**Calculated defect formation energy and maximum gap near the Fermi level of point defects in crystals that contain gallium**

Calculations with LDA in VASP yield the defect formation energy and maximum gap near the Fermi level of 19 point defects in crystals that contain gallium, which the table collects.

\begin{tabular}{lrrrr}
\hline
crystal & crystal structure & defect & defect formation energy (eV) & max. gap near the Fermi level (eV) \\
\hline
ZnGa2Se2S2 & Cmm2 & Se vacancy, cell of 27 atoms & 2.469 & 1.170 \\
Ga2AsP & P-4m2 & O interstitial, cell of 33 atoms & -1.831 & 1.080 \\
ScZnGaO4 & R3m & O vacancy (next to 1 Ga and 3 Sc), cell of 27 atoms & 5.719 & 2.016 \\
AlGaCu2Se4 & I-4 & Se interstitial, cell of 41 atoms & 2.248 & 0.629 \\
GaP & R-3m & H interstitial, cell of 29 atoms & 1.129 & 0.798 \\
ScAl2Ga3N6 & P3m1 & Sc-on-Al antisite (site 2 of 2), cell of 36 atoms & -0.390 & 2.615 \\
AlGa4As5 & Cm & Ga-on-As antisite (site 1 of 5), cell of 30 atoms & 2.061 & 0.515 \\
GaBSbAs & R3m & As vacancy, cell of 27 atoms & 2.638 & 0.515 \\
GaAlSb2 & Cm & Al-on-Ga antisite (site 1 of 3), cell of 36 atoms & -0.053 & 0.304 \\
AlGaInAs3 & Cm & In-on-Al antisite (site 2 of 2), cell of 36 atoms & 0.649 & 0.546 \\
GaCu2BSe4 & I-4 & Ga-on-B antisite, cell of 32 atoms & -0.906 & 0.979 \\
AlGa2InO6 & R3 & In vacancy, cell of 39 atoms & 8.701 & 2.956 \\
AlGaIn2O6 & P-6m2 & Ga-on-In antisite, cell of 30 atoms & -0.575 & 1.966 \\
GaCuSe2 & I-42d & Cu vacancy, cell of 31 atoms & 0.487 & 0.419 \\
AlGa2In2As5 & Cm & Al-on-Ga antisite (site 2 of 2), cell of 30 atoms & -0.309 & 0.419 \\
Al3GaO6 & R3 & Al-on-Ga antisite, cell of 40 atoms & -3.084 & 5.253 \\
MgGaInO4 & R3m & In-on-Ga antisite, cell of 28 atoms & 1.511 & 2.113 \\
Zn2Al3GaO8 & Cm & O vacancy (site 4 of 8), cell of 27 atoms & 4.125 & 2.246 \\
MgGa2O4 & spinel & Ga-on-Mg antisite, cell of 28 atoms & 3.755 & 3.005 \\
\hline
\end{tabular}

- In this table, the defect formation energy and the maximum gap near the Fermi level are not related in any clear way.
- With 5.253 eV, the Al-on-Ga antisite in Al3GaO6 has the largest maximum gap near the Fermi level of all, while the maximum gap near the Fermi level of the Al-on-Ga antisite in GaAlSb2, 0.304 eV, is the smallest in the table.
- Taking the 7 crystals that contain oxygen as a group, their mean maximum gap near the Fermi level is 2.794 eV, against 0.832 eV for all others.